## Bulk modulus, mean nearest-neighbour distance and Young's modulus across crystals of space group Pmm2 that contain platinum

This section reports the bulk modulus, mean nearest-neighbour distance and Young's modulus of 10 crystals of space group Pmm2 that contain platinum. The values were computed at the PET-OMat-S level using UPET.

| crystal | bulk modulus (GPa) | mean nearest-neighbour distance (Å) | Young's modulus (GPa) |
|---|---|---|---|
| CoCu5AgPt | 147.31 | 2.5577 | 126 |
| Co4Cu5Pt3 | 175.56 | 2.5307 | 154 |
| MnFeNiPt | 134.51 | 2.5768 | 165 |
| MnFe2Pd8Pt | 151.77 | 2.7335 | 168 |
| Zr2Hf4Ni3Pt3Ge6 | 138.69 | 2.5960 | 174 |
| MnCoNiPt | 128.41 | 2.5739 | 188 |
| Ni6PtRu | 198.35 | 2.5257 | 201 |
| Fe2Ni3PdPt2 | 114.25 | 2.5898 | 210 |
| MnCoNi4Pt2 | 179.47 | 2.5226 | 228 |
| Ti2TaPt3Rh6 | 239.41 | 2.7197 | 351 |

The mean nearest-neighbour distance ranges from 2.5226 Å for MnCoNi4Pt2 to 2.7335 Å for MnFe2Pd8Pt. No clear trend connects the bulk modulus with the mean nearest-neighbour distance here.